### Lattice parameter b, density of states near the Fermi level and lattice parameter c in a set of crystals of space group Ccce

Here are 14 crystals of space group Ccce. The columns show lattice parameter b, density of states near the Fermi level and lattice parameter c. These are calculated values. The method is r2SCAN, and the program is VASP. The atomic mass column needs no calculation. The formula fixes it.

| crystal | b (Å) | DOS within 0.2 eV of the Fermi level (states/eV per atom) | mean atomic mass (u) | c (Å) |
|---|---|---|---|---|
| Mg4Pd | 11.3590 | 0.37 | 41 | 6.18 |
| PtSi4 | 9.9060 | 0.08 | 61 | 5.56 |
| PtGe4 | 10.2660 | 0.18 | 97 | 5.87 |
| AuGe4 | 10.7574 | 0.37 | 97 | 5.89 |
| NiSn4 | 11.5309 | 0.38 | 107 | 6.28 |
| PdSn4 | 11.5721 | 0.32 | 116 | 6.44 |
| PdSb4 | 12.0780 | 0.60 | 119 | 6.59 |
| Ag4Au | 12.9479 | 0.24 | 126 | 5.42 |
| Ag4Bi | 15.2583 | 0.30 | 128 | 4.96 |
| Cd4Pt | 12.2957 | 0.39 | 129 | 6.26 |
| In4Au | 12.0682 | 0.38 | 131 | 6.43 |
| IrSn4 | 11.6580 | 0.37 | 133 | 6.28 |
| AuSn4 | 11.8891 | 0.39 | 134 | 6.48 |
| PtPb4 | 12.2473 | 0.39 | 205 | 6.73 |

Among these crystals, PtPb4 has the largest lattice parameter c. Ag4Bi has the smallest one. The lattice parameter c and the density of states near the Fermi level tend to rise together. A larger lattice parameter c usually comes with a higher density of states near the Fermi level. Some crystals may not follow. An exception is PdSn4 compared with Cd4Pt. Its lattice parameter c is larger: 6.44 Å versus 6.26 Å. Its density of states near the Fermi level is lower: 0.32 states/eV per atom versus 0.39 states/eV per atom.